The table lists the band gap and net spin moment per atom of 7 crystals of two elements, calculated with r2SCAN in VASP. A separate method, PBE+D3(BJ), was used to relax the structures first.

| crystal | structure | band gap (eV) | net moment per atom (μB) |
|---|---|---|---|
| TiBr3 | R-3 | 0.00 | 0.250 |
| VF4 | Cmmm | 1.56 | 0.200 |
| MnS | P4/nmm | 0.00 | 0.739 |
| VS2 | P6_3/mmc | 0.00 | 0.312 |
| VCl3 | R-3 | 0.50 | 0.500 |
| NiCl2 | R-3m | 2.15 | 0.667 |
| CoS | P4/nmm | 0.00 | 0.261 |

In this table, net spin moment per atom and band gap show no clear relation. MnS has the largest net spin moment per atom in the table, 0.739 μB. VF4 has the smallest net spin moment per atom, 0.200 μB.